Effective hole mass and mean nearest-neighbour distance in crystals of space group Cm from calculations

Here, 18 crystals of space group Cm are listed with their effective hole mass and mean nearest-neighbour distance. Each value was computed with r2SCAN in VASP 6.6.1.

\begin{tabular}{lrr}
\hline
crystal & hole mass (mₑ) & mean nearest-neighbour distance (Å) \\
\hline
MgNbVO6 & 2.06 & 1.81 \\
Zn6Al3GaO12 & 1.30 & 1.93 \\
Y2AlGa3N6 & 1.26 & 1.98 \\
Sc2AlInO6 & 3.32 & 1.98 \\
YSc3ZrHfO10 & 1.76 & 2.06 \\
YSc3AlN5 & 0.43 & 2.17 \\
AlGa2BP4 & 0.27 & 2.17 \\
Al2GaAsP2 & 0.29 & 2.38 \\
MgZnCd2S4 & 0.48 & 2.42 \\
Al6SbAs4P & 0.28 & 2.44 \\
Al4In2SbAs3P2 & 0.24 & 2.45 \\
Ga2In4As3P3 & 0.12 & 2.46 \\
AlGa2In2As4P & 0.32 & 2.46 \\
AlGaIn3As3P2 & 0.36 & 2.47 \\
MgZnHg6Se2S6 & 0.15 & 2.48 \\
AlGa2SbAs2 & 0.15 & 2.49 \\
AlIn5As3P3 & 0.14 & 2.53 \\
In8AsP7 & 0.15 & 2.56 \\
\hline
\end{tabular}

Most crystals with a larger mean nearest-neighbour distance show a smaller effective hole mass. This does not have to hold for every pair. One exception can be seen when AlGaIn3As3P2 is compared with AlGa2BP4. AlGaIn3As3P2 has the larger mean nearest-neighbour distance, 2.47 Å against 2.17 Å. But its effective hole mass is larger, 0.36 mₑ against 0.27 mₑ. Of all crystals in the table, Sc2AlInO6 has the largest effective hole mass, at 3.32 mₑ. Ga2In4As3P3 has the smallest effective hole mass, at 0.12 mₑ.